# Outward shift of the neighbours and maximum shift of a host atom in point defects in crystals that contain aluminium

Calculations with r2SCAN in VASP provide the outward shift of the neighbours and maximum shift of a host atom of the 18 point defects in crystals that contain aluminium compiled below.

```
crystal      crystal structure                                                       defect  mean outward shift of neighbours (Å)  max. shift of a host atom (Å)
AlGa5Sb6                  P3m1                   Sb vacancy (site 5 of 6), cell of 35 atoms                                 −0.51                            0.8
AlInSbN                   P3m1                   N vacancy (next to 1 Al), cell of 31 atoms                                 −0.55                            0.6
Al5SbAs3P                   Cm    Al vacancy (next to 1 As, 1 P and 2 Sb), cell of 29 atoms                                 −0.22                            0.5
Al2In3As2P3                 Cm                   In vacancy (site 1 of 3), cell of 29 atoms                                 −0.27                            0.4
AlGa4Sb5                  Imm2                   Ga vacancy (site 1 of 2), cell of 29 atoms                                 −0.31                            0.4
AlGa2In3P6                P3m1                    P vacancy (site 5 of 6), cell of 35 atoms                                 −0.27                            0.3
Al2GaP3                   P3m1          P vacancy (next to 1 Al and 3 Ga), cell of 23 atoms                                 −0.12                            0.3
Al4Ga2As3P3                 Pm                   Al vacancy (site 1 of 4), cell of 23 atoms                                  0.04                            0.3
Al4GaSb2As3               Imm2  As-on-Al antisite (next to 2 As and 2 Sb), cell of 30 atoms                                  0.13                            0.2
AlAs               zinc blende                                 As vacancy, cell of 31 atoms                                 −0.20                            0.2
TaNb2Al12Mo               Pmmm                   Al vacancy (site 3 of 6), cell of 31 atoms                                 −0.05                            0.1
GaAlAs2                     Cm            As-on-Ga antisite (site 3 of 3), cell of 36 atoms                                  0.14                            0.1
Al5GaAs2P4                  Cm  Ga-on-As antisite (next to 2 Al and 2 Ga), cell of 36 atoms                                  0.03                            0.1
Mn2AlCo                  F-43m                          Al-on-Co antisite, cell of 32 atoms                                  0.11                            0.1
Al5AsP4                   Imm2    P-on-Al antisite (next to 2 As and 2 P), cell of 30 atoms                                  0.06                            0.1
Al2Ga3InN6                  Pm                    N vacancy (site 4 of 6), cell of 23 atoms                                  0.00                            0.1
MgAlB4                    Immm                                 Mg vacancy, cell of 23 atoms                                 −0.02                            0.1
AlCoCu                    P3m1                                 Co vacancy, cell of 26 atoms                                  0.00                            0.1
```

Crystals with a larger outward shift of the neighbours tend to have a smaller maximum shift of a host atom. The Al vacancy in Al4Ga2As3P3 and the Al vacancy in TaNb2Al12Mo run counter to this trend. The outward shift of the neighbours is 0.04 Å for the Al vacancy in Al4Ga2As3P3 and −0.05 Å for the Al vacancy in TaNb2Al12Mo, whereas the maximum shift of a host atom is 0.3 Å and 0.1 Å, so that the maximum shift of a host atom of the Al vacancy in Al4Ga2As3P3 is larger despite its larger outward shift of the neighbours.